**Mean nearest-neighbour distance, elastic constant C13 and elastic constant C44 for crystals of space group P3m1**

We calculated mean nearest-neighbour distance, elastic constant C13 and elastic constant C44 for 12 crystals of space group P3m1. The method was PET-OMat-S. The program was UPET. The results are listed below.

```json
[
  {"crystal": "Mg5HgTe4Se2", "mean nearest-neighbour distance (Å)": 2.72, "C13 (GPa)": 24.3, "C44 (GPa)": 11},
  {"crystal": "Mg4Te2SeS", "mean nearest-neighbour distance (Å)": 2.62, "C13 (GPa)": 27.8, "C44 (GPa)": 12},
  {"crystal": "In6SbP5", "mean nearest-neighbour distance (Å)": 2.60, "C13 (GPa)": 29.3, "C44 (GPa)": 23},
  {"crystal": "AlCuPt2", "mean nearest-neighbour distance (Å)": 2.58, "C13 (GPa)": 111.5, "C44 (GPa)": 39},
  {"crystal": "Al4Ga4Sb5As3", "mean nearest-neighbour distance (Å)": 2.58, "C13 (GPa)": 21.4, "C44 (GPa)": 25},
  {"crystal": "InCo2Cu", "mean nearest-neighbour distance (Å)": 2.54, "C13 (GPa)": 86.7, "C44 (GPa)": 49},
  {"crystal": "Al3CoCu", "mean nearest-neighbour distance (Å)": 2.43, "C13 (GPa)": 57.5, "C44 (GPa)": 77},
  {"crystal": "ZrTiRuN3", "mean nearest-neighbour distance (Å)": 2.13, "C13 (GPa)": 204.3, "C44 (GPa)": 126},
  {"crystal": "VGaSnC", "mean nearest-neighbour distance (Å)": 2.10, "C13 (GPa)": 62.4, "C44 (GPa)": 33},
  {"crystal": "HfCrC", "mean nearest-neighbour distance (Å)": 2.10, "C13 (GPa)": 79.8, "C44 (GPa)": 41},
  {"crystal": "VGaC2", "mean nearest-neighbour distance (Å)": 1.92, "C13 (GPa)": 98.8, "C44 (GPa)": 40},
  {"crystal": "Al4InBN6", "mean nearest-neighbour distance (Å)": 1.84, "C13 (GPa)": 95.8, "C44 (GPa)": 64}
]
```

- The mean nearest-neighbour distance ranges from 1.84 Å for Al4InBN6 to 2.72 Å for Mg5HgTe4Se2.
- A larger mean nearest-neighbour distance tends to go with a lower elastic constant C44.
- Al3CoCu and VGaC2 run against this tendency. The mean nearest-neighbour distance of Al3CoCu is larger, at 2.43 Å against 1.92 Å. Yet its elastic constant C44 is higher, at 77 GPa against 40 GPa.
- A further case runs against the tendency. For InCo2Cu, the mean nearest-neighbour distance is 2.54 Å, and for VGaSnC it is 2.10 Å. The elastic constant C44 of InCo2Cu is higher, at 49 GPa compared to 33 GPa for VGaSnC.
- ZrTiRuN3 and HfCrC have nearly the same mean nearest-neighbour distance, 2.13 Å and 2.10 Å. Their elastic constants C44 differ clearly, at 126 GPa and 41 GPa.

These calculations do not show whether each crystal can be made. Some of them exist only on paper.